Calculated density and volume per atom for 16 crystals that contain indium. Method: revPBE. Code: SIESTA. Mean atomic mass here is a formula value, not an output of the runs.

| crystal | structure | density (g/cm³) | mean atomic mass (u) | volume per atom (Å³) |
|---|---|---|---|---|
| LaInPb | I4_1md | 7.5 | 154 | 33.8 |
| InSn3 | I4/mmm | 6.7 | 118 | 29.2 |
| GaInSe3 | R3c | 5.4 | 84 | 25.7 |
| GaInP2 | P-4m2 | 4.2 | 62 | 24.4 |
| InAgAu2Sn | P3m1 | 10.4 | 147 | 23.4 |
| InAg2 | P6_3/mmc | 8.8 | 110 | 20.7 |
| InAg6Sn | P4/mmm | 9.1 | 110 | 20.0 |
| Al3In | Cu3Au type | 4.2 | 49 | 19.4 |
| InMo | CsCl type | 9.3 | 105 | 18.8 |
| NaInO | P4/mmm | 4.6 | 51 | 18.5 |
| Zn2InN | Cmcm | 6.2 | 65 | 17.3 |
| InNi2 | P6_3/mmc | 8.7 | 77 | 14.8 |
| RbZr2InO6 | I-42m | 5.7 | 48 | 14.1 |
| ScInO3 | cubic perovskite | 5.0 | 42 | 13.7 |
| Al2GaInO6 | Cm | 4.9 | 33 | 11.4 |
| AlGaIn2O6 | R3 | 6.2 | 42 | 11.3 |

Sorting by volume per atom roughly sorts by mean atomic mass too. A larger volume per atom mostly goes with a higher mean atomic mass. Compare GaInP2 and InMo. GaInP2 has the larger volume per atom, 24.4 Å³ against 18.8 Å³. But its mean atomic mass is lower, 62 u against 105 u. Close in volume per atom, not in mean atomic mass. InMo: 18.8 Å³ and 105 u. NaInO: 18.5 Å³ and 51 u. Mean volume per atom for the 5 crystals that contain oxygen: 13.8 Å³. For the rest: 22.5 Å³. Largest value of volume per atom is for LaInPb (33.8 Å³). Smallest is for AlGaIn2O6 (11.3 Å³).